I calculated the elastic constant C13 and effective electron mass of 8 crystals of space group R3m that contain sulfur with PBE in GPAW 26.7.0. The results are in the table.

\begin{tabular}{lrr}
\hline
crystal & C13 (GPa) & electron mass (mₑ) \\
\hline
LiAlS2 & 17.66 & 0.27 \\
NaScTeS & 22.11 & 0.68 \\
Na2Li2SeS & 24.52 & 0.30 \\
KNbS3 & 24.54 & 0.43 \\
Al2CS & 31.29 & 0.33 \\
Ga2CS & 31.81 & 0.32 \\
MgCdS2 & 35.38 & 0.19 \\
Cu3AgSO & 61.46 & 0.70 \\
\hline
\end{tabular}

For this set, the effective electron mass and the elastic constant C13 appear unrelated.